Here we collect 13 crystals that contain indium. For each, the Debye temperature and elastic constant C11 were calculated with PBEsol, using VASP 6.6.1.

<table>
<tr><th>crystal</th><th>structure</th><th>elastic Debye temperature (K)</th><th>C11 (GPa)</th></tr>
<tr><td>KGaIn2</td><td>F-43m</td><td>77.57</td><td>39.24</td></tr>
<tr><td>ZnGaInTe4</td><td>I-4</td><td>188.76</td><td>50.68</td></tr>
<tr><td>GaIn3H12</td><td>R-3m</td><td>366.69</td><td>58.99</td></tr>
<tr><td>In3AuSb2Te2</td><td>P-4m2</td><td>169.31</td><td>73.34</td></tr>
<tr><td>In4BiP3</td><td>I-42m</td><td>234.89</td><td>79.23</td></tr>
<tr><td>GaInBiAs</td><td>R3m</td><td>196.79</td><td>81.36</td></tr>
<tr><td>LuIn2Ge</td><td>P4/mmm</td><td>217.78</td><td>110.32</td></tr>
<tr><td>InBP2</td><td>P3m1</td><td>398.00</td><td>123.17</td></tr>
<tr><td>InCuPt</td><td>half-Heusler</td><td>142.82</td><td>150.20</td></tr>
<tr><td>InNi</td><td>P6/mmm</td><td>335.91</td><td>204.71</td></tr>
<tr><td>Cr2In</td><td>I4/mmm</td><td>442.99</td><td>313.28</td></tr>
<tr><td>GaInO3</td><td>R-3</td><td>490.22</td><td>322.69</td></tr>
<tr><td>GaInO3</td><td>R3c</td><td>490.06</td><td>324.15</td></tr>
</table>

The highest elastic constant C11 in the table belongs to GaInO3 (R3c) (324.15 GPa). The lowest elastic constant C11 belongs to KGaIn2 (39.24 GPa). There is a general tendency for the Debye temperature to be higher in crystals whose elastic constant C11 is higher. An exception appears with InCuPt and GaIn3H12. The Debye temperature of InCuPt is lower (142.82 K, against 366.69 K for GaIn3H12), even though InCuPt has the higher elastic constant C11 (150.20 GPa, against 58.99 GPa). We should keep in mind that these results do not show whether each crystal can be made. Some are known only from calculations.